### Crystals of space group P31m that contain carbon: lattice parameter a, electronic permittivity and static permittivity

Listed here are 7 crystals of space group P31m that contain carbon, each with its lattice parameter a, electronic permittivity and static permittivity as calculated in VASP at the PBEsol level.

| crystal | a (Å) | electronic relative permittivity | static relative permittivity |
|---|---|---|---|
| Zn3SiGe2C3S3 | 5.82 | 8.175 | 11.4 |
| Si5PbC6 | 5.50 | 8.496 | 12.5 |
| Si5GeC6 | 5.37 | 7.325 | 10.7 |
| Ge5SnC6 | 5.67 | 8.268 | 11.5 |
| SiSn5C6 | 6.01 | 9.250 | 13.1 |
| SiGe5C6 | 5.50 | 7.852 | 10.9 |
| Si5SnC6 | 5.46 | 7.679 | 11.3 |

Crystals with a higher electronic permittivity mostly have a higher static permittivity as well, although the trend is not strict. SiGe5C6 and Si5SnC6 break the pattern: SiGe5C6 has the higher electronic permittivity of the two (7.852 versus 7.679), and still its static permittivity (10.9) is lower than that of Si5SnC6 (11.3). A clean trend appears in the series Si5GeC6 10.7, Si5SnC6 11.3, Si5PbC6 12.5: as one element is exchanged for the next one down its group, the static permittivity goes up at each step. SiSn5C6 shows the highest static permittivity in this set, 13.1, and Si5GeC6 the lowest, 10.7.